The densities of crystals of two elements

For 14 crystals of two elements, the densities were calculated with PBEsol in VASP 6.6.1, and the results are collected in the following table. It should be borne in mind that the mean atomic mass is determined by the chemical formula alone and was not calculated.

<table>
<tr><th>crystal</th><th>structure</th><th>density (g/cm³)</th><th>mean atomic mass (u)</th></tr>
<tr><td>SrCl2</td><td>P3m1</td><td>2.61</td><td>52.84</td></tr>
<tr><td>WBi</td><td>rock salt</td><td>14.53</td><td>196.41</td></tr>
<tr><td>MgO</td><td>P-3m1</td><td>3.53</td><td>20.15</td></tr>
<tr><td>NaF</td><td>zinc blende</td><td>2.12</td><td>20.99</td></tr>
<tr><td>YSe</td><td>rock salt</td><td>6.05</td><td>83.94</td></tr>
<tr><td>NiSi</td><td>P2_13</td><td>6.45</td><td>43.39</td></tr>
<tr><td>Ga3P</td><td>Cu3Au type</td><td>5.77</td><td>60.04</td></tr>
<tr><td>SnTe</td><td>rock salt</td><td>6.58</td><td>123.16</td></tr>
<tr><td>ZrH</td><td>I-4m2</td><td>5.88</td><td>46.12</td></tr>
<tr><td>Mn3Sb</td><td>Cu3Au type</td><td>8.96</td><td>71.64</td></tr>
<tr><td>BBi</td><td>P6_3/mmc</td><td>8.94</td><td>109.89</td></tr>
<tr><td>ZrIn</td><td>R-3m</td><td>7.72</td><td>103.02</td></tr>
<tr><td>AgRh</td><td>WC type</td><td>11.67</td><td>105.39</td></tr>
<tr><td>SiGe3</td><td>P1</td><td>4.81</td><td>61.49</td></tr>
</table>

A tendency is seen for the density to increase with the mean atomic mass: crystals with a higher mean atomic mass mostly show a higher density. The tendency does not hold for SiGe3 and NiSi. Here SiGe3 has the higher mean atomic mass (61.49 u, against 43.39 u for NiSi), but its density, 4.81 g/cm³, is lower than the 6.45 g/cm³ found for NiSi. The lower density of SiGe3, whose atoms are the heavier, is explained by the volume per atom. For SiGe3 it amounts to 21.22 Å³, whereas for NiSi it is 11.17 Å³. Among the crystals listed, WBi has the highest density, at 14.53 g/cm³, whereas the lowest density, 2.12 g/cm³, belongs to NaF.